This table gives net spin moment per atom, density of states near the Fermi level and degree of spin polarisation near the Fermi level for 14 crystals that contain cobalt. Calculations done in SIESTA at the PBE level. Crystal structures: relaxed with PBEsol first. The values here were calculated on those. Mean atomic mass is not a calculated result. It follows from the formula.

```
crystal        structure  net moment per atom (μB)  mean atomic mass (u)  DOS within 0.2 eV of the Fermi level (states/eV per atom)  degree of spin polarisation (%)
In3Co4Au           P-6m2                      0.87                    97                                                      1.080                               65
Al2CoRh           P4/mmm                      0.06                    54                                                      0.340                               28
Co3RuSi4              R3                      0.08                    49                                                      0.636                               30
Co5Si3Ge2         P4/mmm                      0.28                    52                                                      0.590                               27
Co4NiRh             P3m1                      1.31                    66                                                      1.194                               51
CoNi2Pd2            I4mm                      0.75                    78                                                      1.337                               74
CoPt5Si2Ge            Pm                      0.07                   129                                                      0.518                               37
AlCoCu      half-Heusler                      0.21                    50                                                      0.964                               38
Co2Pd           P6_3/mmc                      1.34                    75                                                      1.157                               79
CoRuBi2O6         P4/mmm                      0.32                    67                                                      0.688                               46
CoNiPdPt              Pm                      0.84                   105                                                      1.224                               67
Co2Ni2Pd            R-3m                      1.03                    68                                                      1.210                               73
La2TiCoO6         P4/mmm                      0.06                    48                                                      0.160                                7
MnCo2Ge          Heusler                      1.25                    61                                                      0.313                               97
```

- Sorting by degree of spin polarisation near the Fermi level roughly sorts by net spin moment per atom too. A higher degree of spin polarisation near the Fermi level mostly goes with a larger net spin moment per atom.
- CoNi2Pd2 is an exception with respect to Co4NiRh. Its degree of spin polarisation near the Fermi level is higher (74 % against 51 %), but its net spin moment per atom is smaller (0.75 μB against 1.31 μB).
- A further exception is CoPt5Si2Ge versus Co5Si3Ge2. CoPt5Si2Ge has degree of spin polarisation near the Fermi level 37 % and net spin moment per atom 0.07 μB. Co5Si3Ge2 has degree of spin polarisation near the Fermi level 27 % and net spin moment per atom 0.28 μB. The higher degree of spin polarisation near the Fermi level goes with the smaller net spin moment per atom here too.